# The band gaps of crystals with the cubic perovskite structure as calculated

I used FLEUR with WC to calculate the band gaps of 13 crystals with the cubic perovskite structure. The table collects the results. All calculations start from structures that I relaxed earlier with r2SCAN. The mean atomic mass is listed for reference and follows from the formula alone.

| crystal | mean atomic mass (u) | band gap (eV) |
|---|---|---|
| LaAuO3 | 76.78 | 0.000 |
| CsMgF3 | 42.84 | 6.870 |
| KCaF3 | 27.23 | 6.319 |
| CaHfO3 | 53.31 | 3.667 |
| LaCoO3 | 49.17 | 0.000 |
| SrVO3 | 37.31 | 0.000 |
| TlPbI3 | 158.46 | 1.257 |
| LaFeO3 | 48.55 | 0.000 |
| CsGeI3 | 117.25 | 0.496 |
| CsSnI3 | 126.46 | 0.333 |
| SrRuO3 | 47.34 | 0.000 |
| CsCdBr3 | 97.01 | 0.634 |
| TlGeI3 | 131.54 | 0.292 |

In these data the band gap shows no clear dependence on the mean atomic mass.

The band gaps here come from WC, which usually gives smaller values than measurements do.